**Results for point defects in crystals that contain hydrogen, maximum atomic spin moment and gap between filled and empty levels**

Here are calculated values for 15 point defects in crystals that contain hydrogen, covering maximum atomic spin moment and gap between filled and empty levels, obtained with PBEsol using VASP.

| crystal | crystal structure | defect | max. spin moment of an atom (μB) | gap between filled and empty levels (eV) |
|---|---|---|---|---|
| Cs2HF | R-3m | H vacancy, cell of 27 atoms | 0.018 | 0.5 |
| K3ZnH5 | I4/mcm | Zn vacancy, cell of 35 atoms | 0.026 | 0.6 |
| LiSrH3 | cubic perovskite | H vacancy, cell of 39 atoms | 0.040 | 0.0 |
| KH | rock salt | K vacancy, cell of 31 atoms | 0.042 | 0.0 |
| Ca2AsH | P4/mmm | H vacancy, cell of 31 atoms | 0.044 | 0.0 |
| RbH | I4/mmm | H interstitial, −2% biaxial strain in the (001) plane, cell of 33 atoms | 0.050 | 0.3 |
| CsKH2F4 | I422 | Cs vacancy, +1.6% biaxial strain in the (001) plane, cell of 31 atoms | 0.078 | 0.0 |
| LiAlH4 | Cmm2 | H vacancy (site 1 of 2), +0.75% biaxial strain in the (110) plane, cell of 47 atoms | 0.101 | 0.2 |
| CaB2H8 | P4_2/m | 12.5% Zn | 0.117 | 0.1 |
| Ba2H3NO6 | P-62m | Na-doped, cell of 24 atoms | 0.135 | 0.0 |
| BaGaBH2O3 | P6_3/m | 16.7% Ge | 0.192 | 0.4 |
| Al2H2SO3 | – | Al vacancy (4-fold site), sheet, cell of 31 atoms | 0.207 | 0.1 |
| LiH2N | I-4 | S-doped, cell of 32 atoms | 0.232 | 0.6 |
| CdH2O2 | Cm | Cu-doped, cell of 30 atoms | 0.601 | 0.8 |
| SrLiTiH6 | F-43m | Sn-doped, cell of 36 atoms | 0.940 | 0.0 |

The maximum atomic spin moment spans from 0.018 μB for the H vacancy in Cs2HF up to 0.940 μB for Sn-doped SrLiTiH6. Comparing the maximum atomic spin moment with the gap between filled and empty levels row by row, no consistent pattern shows up.